### Table of band gaps for crystals of three elements

This table holds calculated band gaps for 11 crystals of three elements. The calculations used AM05 and were run in Quantum ESPRESSO. For the structures, I used the result of a relaxation with r2SCAN done before these runs. The mean atomic mass column is derived from the formulas, not from the calculations.

```
crystal   structure  band gap (eV)  mean atomic mass (u)
GePb2C          R3m           0.00                 124.8
HfW2N3         P2/m           0.00                  98.0
ZrW2N3       I4/mmm           0.00                  83.5
MnFeSb        P-62m           0.00                  77.5
Al2InAs3       P3m1           0.78                  65.6
HfTiN2         Pmmn           0.00                  63.6
Ge3Se4O2         P1           1.30                  62.9
Al5In3N8       P3m1           0.49                  37.0
SnSiO4         P312           2.08                  35.1
ZrSiO4     I4_1/amd           4.63                  30.6
Al4CdO7        C2/c           3.12                  27.7
```

Crystals that contain oxygen (4 of them) average 2.78 eV in band gap, while the others average 0.18 eV. Crystals with a larger band gap mostly have a lower mean atomic mass. Against this trend, Al2InAs3 has a mean atomic mass of 65.6 u, which is higher than the 63.6 u of HfTiN2, although its band gap of 0.78 eV is larger than the 0.00 eV of HfTiN2.